# Data on point defects in crystals that contain sulfur: distance to the site's neighbours and change in volume per atom

Listed here are 8 point defects in crystals that contain sulfur with their distance to the site's neighbours and change in volume per atom, all calculated with PBE+D3(BJ) using Quantum ESPRESSO.

```
crystal	crystal structure	defect	mean distance to neighbours (Å)	change in volume (%)
Ga4SeS3	P3m1	25% Zn	2.30	-0.100
SnSeS	P3m1	20% Br	2.96	2.876
Al2SeS	P-6m2	As-doped, cell of 32 atoms	2.41	-0.712
Sb4SeS5	Cm	Pb-doped, cell of 30 atoms	2.93	-0.057
SbSBr	Pnma	As-doped, cell of 24 atoms	2.73	0.578
Sn2SeS3	P3m1	Sb-doped, cell of 24 atoms	2.95	0.741
In2SeS	P-6m2	25% Cd	2.55	0.333
In4Se3S	P3m1	Zn-doped, cell of 32 atoms	2.46	-2.073
```

The values of change in volume per atom span the interval between Zn-doped In4Se3S, with -2.073 %, and SnSeS with 20% Br, with 2.876 %. There is a general tendency for a larger distance to the site's neighbours to be accompanied by a larger change in volume per atom.

Zn-doped In4Se3S is an exception: its distance to the site's neighbours is larger than that of Ga4SeS3 with 25% Zn (2.46 Å against 2.30 Å), yet its change in volume per atom is smaller (-2.073 % against -0.100 %). SnSeS with 20% Br and Sb-doped Sn2SeS3 have nearly the same distance to the site's neighbours (2.96 Å and 2.95 Å) but clearly different changes in volume per atom (2.876 % and 0.741 %).